**Crystals that contain tungsten: calculated density of states near the Fermi level and mean nearest-neighbour distance**

We calculated the density of states near the Fermi level and mean nearest-neighbour distance of 15 crystals that contain tungsten with rVV10 in VASP. The results are collected in the table. The mean atomic mass is derived from the composition and does not depend on the calculations.

| crystal | structure | mean atomic mass (u) | DOS within 0.2 eV of the Fermi level (states/eV per atom) | mean nearest-neighbour distance (Å) |
|---|---|---|---|---|
| CuIrWMo | Pmm2 | 134 | 0.7 | 2.73 |
| TiWTe2S2 | P-6m2 | 92 | 0.7 | 2.64 |
| WS3 | ReO3 type | 70 | 0.7 | 2.36 |
| Ti3WSi4 | Pm | 55 | 0.6 | 2.48 |
| WMo3 | P2/m | 118 | 0.6 | 2.76 |
| WMo | Cmmm | 140 | 0.5 | 2.77 |
| ReWTe2S2 | P3m1 | 115 | 0.5 | 2.55 |
| WP | WC type | 107 | 0.4 | 2.49 |
| W7Mo | P-4m2 | 173 | 0.4 | 2.63 |
| WTe2 | CdI2 type | 146 | 0.4 | 2.79 |
| WSnTe2Se2 | P3m1 | 119 | 0.4 | 2.82 |
| WSnSe4 | P3m1 | 103 | 0.3 | 2.68 |
| TaW2CN2 | P-6m2 | 98 | 0.3 | 2.23 |
| WSnSe2S2 | P3m1 | 87 | 0.3 | 2.59 |
| WSnS4 | P3m1 | 72 | 0.3 | 2.53 |

Of the crystals listed, WSnTe2Se2 has the largest mean nearest-neighbour distance (2.82 Å) and TaW2CN2 the smallest (2.23 Å). Crystals with a higher mean atomic mass mostly have a larger mean nearest-neighbour distance as well. W7Mo and WMo3 run against this tendency. The mean atomic mass is 173 u for W7Mo and 118 u for WMo3, but the mean nearest-neighbour distance of W7Mo, 2.63 Å, is smaller than that of WMo3, 2.76 Å.